**Bromine-doped crystals, calculated distance to the site's neighbours and maximum gap near the Fermi level**

Values of distance to the site's neighbours and maximum gap near the Fermi level for 14 bromine-doped crystals are given below. They were calculated with GPAW at the PBE level.

```
crystal    crystal structure                                                               defect  mean distance to neighbours (Å)  max. gap near the Fermi level (eV)
Mg2ZnCl6                   –                                    Br-doped, sheet, cell of 27 atoms                           2.6361                                4.55
WS2                        –                                    Br-doped, sheet, cell of 36 atoms                           2.6692                                1.64
NaBiCl2F2               P4mm                                           Br-doped, cell of 24 atoms                           3.1918                                2.62
NaScCl4                 Pbcn                                           Br-doped, cell of 24 atoms                           2.5658                                3.50
SnS2                       –                                    Br-doped, sheet, cell of 36 atoms                           2.9284                                1.53
GeSe                       –                                    Br-doped, sheet, cell of 36 atoms                           2.9226                                0.99
Zn3CdSe4                Pmm2  Br-doped, +1.2% biaxial strain in the (100) plane, cell of 32 atoms                           2.7907                                0.76
Li2S                    Immm  Br-doped, +3.6% biaxial strain in the (110) plane, cell of 24 atoms                           2.7530                                2.95
SnBiSbS4                   –                                    Br-doped, sheet, cell of 28 atoms                           3.1120                                0.61
BaCu2Se2              I4/mmm                                           Br-doped, cell of 25 atoms                           3.3782                                0.75
Cd2SeS                 P-4m2                                           Br-doped, cell of 32 atoms                           2.9270                                0.68
MoTeS                      –                                    Br-doped, sheet, cell of 36 atoms                           2.6742                                0.93
LiCl                wurtzite                                           Br-doped, cell of 48 atoms                           2.5250                                5.74
GaTe                       –                                    Br-doped, sheet, cell of 36 atoms                           2.7272                                1.27
```

In most cases, the crystal with the larger maximum gap near the Fermi level has the smaller distance to the site's neighbours. An exception: Br-doped NaBiCl2F2 has a larger maximum gap near the Fermi level than Br-doped Zn3CdSe4 (2.62 eV against 0.76 eV), yet its distance to the site's neighbours of 3.1918 Å is larger than the 2.7907 Å of Br-doped Zn3CdSe4. The 4 crystals that contain chlorine have a mean maximum gap near the Fermi level of 4.10 eV. The others have a mean of 1.21 eV.